### Table of formation energy, density and volume per atom for crystals that contain cadmium

This table holds calculated formation energy, density and volume per atom for 14 crystals that contain cadmium. I ran the calculations in SIESTA at the PBE level.

| crystal | structure | formation energy (eV/atom) | density (g/cm³) | volume per atom (Å³) |
|---|---|---|---|---|
| CdHgS2 | Cm | -0.509 | 5.864 | 26.7 |
| Zn4CdSe5 | I-4m2 | -0.636 | 5.210 | 24.5 |
| MgZn2CdO4 | I4/mmm | -1.632 | 6.231 | 11.0 |
| MnCdS2 | R-3m | -0.669 | 5.061 | 19.0 |
| CdZnS2 | Cm | -0.749 | 4.324 | 23.2 |
| Mg3CdF8 | Amm2 | -3.259 | 3.665 | 12.7 |
| MgCdHg2Te4 | Pm | -0.429 | 5.997 | 36.3 |
| CdHg4Te5 | I-4m2 | -0.257 | 7.239 | 35.6 |
| Cd6SnTe6Se | Cm | -0.318 | 6.697 | 29.0 |
| CdAu | NiAs type | -0.057 | 11.179 | 23.0 |
| Mg5CdO6 | Cm | -2.463 | 3.496 | 13.1 |
| Mg6Zn3CdO10 | Pm | -2.284 | 4.981 | 10.2 |
| CdNiS2 | R3m | -0.342 | 4.676 | 20.9 |
| TiCd | P4/nmm | -0.075 | 6.935 | 19.2 |

Of the crystals listed, CdAu has the highest formation energy (-0.057 eV/atom) and Mg3CdF8 the lowest formation energy (-3.259 eV/atom). Crystals with a higher formation energy mostly have a higher density as well. I note CdNiS2 and MgZn2CdO4 as one departure from the rule. The formation energy of CdNiS2 (-0.342 eV/atom) is higher than that of MgZn2CdO4 (-1.632 eV/atom), and still its density, 4.676 g/cm³, is lower than 6.231 g/cm³. Separating out the 5 crystals that contain magnesium gives a mean formation energy of -2.013 eV/atom for them and -0.401 eV/atom for the rest.